The table lists surface energy and mean nearest-neighbour distance for 9 films that contain nickel. All values are calculated with SevenNet-0 in SevenNet.

| crystal | crystal structure | film | surface energy (J/m²) | mean nearest-neighbour distance (Å) |
|---|---|---|---|---|
| YNi(010) | Pnma | 4.1 Å | 1.0 | 2.493 |
| Al3Ni(11-20) | R-3m | 5.6 Å | 1.2 | 2.475 |
| ZrNi4As2(001) | P4_2/mnm | 9.3 Å | 1.3 | 2.415 |
| ZnNi(110) | P4/mmm | 5.7 Å | 1.4 | 2.492 |
| NiSi(001) | Pnma | 8.4 Å | 1.5 | 2.263 |
| NiRu(101) | P4/mmm | 4.2 Å | 1.8 | 2.384 |
| NiPt(11-20) | R-3m | 9.4 Å | 2.0 | 2.555 |
| VNiPt(010) | Imm2 | 7.3 Å | 2.1 | 2.505 |
| CoNiSi2(010) | Pmc2_1 | 5.8 Å | 2.8 | 2.244 |

NiPt(11-20) has the largest mean nearest-neighbour distance (2.555 Å), and CoNiSi2(010) has the smallest mean nearest-neighbour distance (2.244 Å). In this table, mean nearest-neighbour distance does not follow surface energy in any clear way.